## Tin-doped crystals: distance to the site's neighbours and change in volume per atom

Calculations with CHGNet 0.3.0 in the chgnet package gave the distance to the site's neighbours and change in volume per atom of 19 tin-doped crystals, which are listed in the table.

```
crystal    crystal structure                      defect  mean distance to neighbours (Å)  change in volume (%)
NbPO5                 P4/nmm  Sn-doped, cell of 28 atoms                            2.056                  -2.1
PbTiO3                P2_1/m  Sn-doped, cell of 30 atoms                            2.430                  -1.0
CdPbSe2               P6_3mc  Sn-doped, cell of 32 atoms                            2.662                  -1.0
AlFeBi2O6                 R3  Sn-doped, cell of 40 atoms                            2.184                  -0.8
In3SbP2                 P3m1  Sn-doped, cell of 24 atoms                            2.854                  -0.4
InSb             zinc blende  Sn-doped, cell of 32 atoms                            2.835                   0.0
GaIn3As4                 R3m  Sn-doped, cell of 32 atoms                            2.672                   0.1
Zr3MoN4                P-6m2  Sn-doped, cell of 32 atoms                            2.458                   0.9
GaAlSb2                 P3m1  Sn-doped, cell of 48 atoms                            2.860                   1.1
Cs2GeCl6               Fm-3m  Sn-doped, cell of 36 atoms                            2.474                   1.1
Al3Ga2As5                R3m  Sn-doped, cell of 30 atoms                            2.649                   1.6
CeAl2            cubic Laves  Sn-doped, cell of 24 atoms                            2.989                   1.8
VMnCuO4                 Cmcm  Sn-doped, cell of 28 atoms                            1.991                   2.2
Sc4AlN5                 R-3m  Sn-doped, cell of 40 atoms                            2.207                   2.3
Al5InSb6                  Pm  Sn-doped, cell of 24 atoms                            2.870                   2.5
Mn3Si                  Fm-3m  Sn-doped, cell of 32 atoms                            2.586                   2.5
ZnO              zinc blende  Sn-doped, cell of 32 atoms                            2.234                   2.8
BP                  wurtzite  Sn-doped, cell of 36 atoms                            2.260                   2.8
Al6CuRh               P4/mmm  Sn-doped, cell of 32 atoms                            2.990                   3.2
```

Sn-doped Al6CuRh came out with the largest distance to the site's neighbours (2.990 Å), while Sn-doped VMnCuO4 had the smallest (1.991 Å). No clear connection between the change in volume per atom and the distance to the site's neighbours appeared in these data. Averaged over the 5 crystals that contain oxygen, the distance to the site's neighbours was 2.179 Å. For the remaining crystals the mean was 2.669 Å.